Computed minimum optical phonon frequency, maximum zone-centre phonon frequency without LO shift, density and volume per atom for crystals of four elements

This entry gives the calculated minimum optical phonon frequency, maximum zone-centre phonon frequency without LO shift, density and volume per atom for 11 crystals of four elements, obtained with MACE-MPA-0 in MACE 0.3.16.

```
crystal,structure,min. optical phonon at Γ (cm⁻¹),"max. phonon at Γ, no LO shift (cm⁻¹)",density (g/cm³),volume per atom (Å³)
AlIn2AsP2,I-4m2,61.2,378.18,4.30,25.32
CaMgHfGe2,Cmmm,61.1,237.68,6.17,20.89
Ga3CuP2Se2,P-4m2,55.1,338.46,4.70,21.77
GaInBiAs,Cm,32.7,209.33,6.21,31.34
Ba2Ti2Te3Se3,P-6m2,-35.2,258.92,5.49,29.92
NaRu2BiO6,P4mm,-45.5,691.62,6.90,12.75
TaNbAl2O8,Immm,-77.2,793.24,5.92,10.66
Ba7CaZr8O24,Pm-3m,-107.2,763.54,5.74,15.29
KHf2BiO6,I-42m,-123.3,748.36,8.45,13.78
B6Sb2P3N,P3m1,-162.9,847.04,4.48,12.82
LaTiAl2O6,P4/nbm,-291.9,940.46,5.39,10.38
```

No clear pattern connects the densities in this table with the maximum zone-centre phonon frequencies without LO shift. No crystal here exceeds KHf2BiO6 in density (8.45 g/cm³), and none falls below AlIn2AsP2 (4.30 g/cm³). The table lists imaginary frequencies as negative numbers. Any such entry means that the structure is unstable in this form.